Numerical results for crystals that contain barium: volume per atom and band gap

Calculations with optB88-vdW in VASP 6.6.1 gave the volume per atom and band gap of 9 crystals that contain barium, which the table reports. The mean atomic mass is taken from the formula, not calculated.

```json
[
  {"crystal": "BaZrAl2O6 (P4/mmm)", "volume per atom (Å³)": 10.628, "band gap (eV)": 1.743, "mean atomic mass (u)": 37.85},
  {"crystal": "BaSrTi2O6 (Pmm2)", "volume per atom (Å³)": 12.639, "band gap (eV)": 1.804, "mean atomic mass (u)": 41.67},
  {"crystal": "Ba2GaSbO6 (P4/mmm)", "volume per atom (Å³)": 13.714, "band gap (eV)": 0.000, "mean atomic mass (u)": 56.21},
  {"crystal": "Ba2ScBiO6 (R-3)", "volume per atom (Å³)": 14.981, "band gap (eV)": 1.641, "mean atomic mass (u)": 62.46},
  {"crystal": "BaAlGeF (P4/nmm)", "volume per atom (Å³)": 22.259, "band gap (eV)": 0.000, "mean atomic mass (u)": 63.98},
  {"crystal": "Ba2SnO4 (I4/mmm)", "volume per atom (Å³)": 16.667, "band gap (eV)": 2.611, "mean atomic mass (u)": 65.34},
  {"crystal": "Ba3PbO (Pm-3m)", "volume per atom (Å³)": 33.397, "band gap (eV)": 0.000, "mean atomic mass (u)": 127.04},
  {"crystal": "Ba2AuAs (Heusler)", "volume per atom (Å³)": 31.537, "band gap (eV)": 0.584, "mean atomic mass (u)": 136.64},
  {"crystal": "BaAuBi (P6_3/mmc)", "volume per atom (Å³)": 33.056, "band gap (eV)": 0.000, "mean atomic mass (u)": 181.09}
]
```

The volume per atom is largest for Ba3PbO, at 33.397 Å³, and smallest for BaZrAl2O6, at 10.628 Å³. In most cases, a larger volume per atom goes with a higher mean atomic mass.

The tendency does not hold for BaAlGeF compared with Ba2SnO4. Although the volume per atom of BaAlGeF is larger, at 22.259 Å³ against 16.667 Å³, its mean atomic mass of 63.98 u is lower than the 65.34 u of Ba2SnO4. Splitting the table gives 6 crystals that contain oxygen, with a mean volume per atom of 17.004 Å³. The other crystals average 28.951 Å³.

The calculations say nothing about whether every crystal here can be made. Some have so far existed only on paper.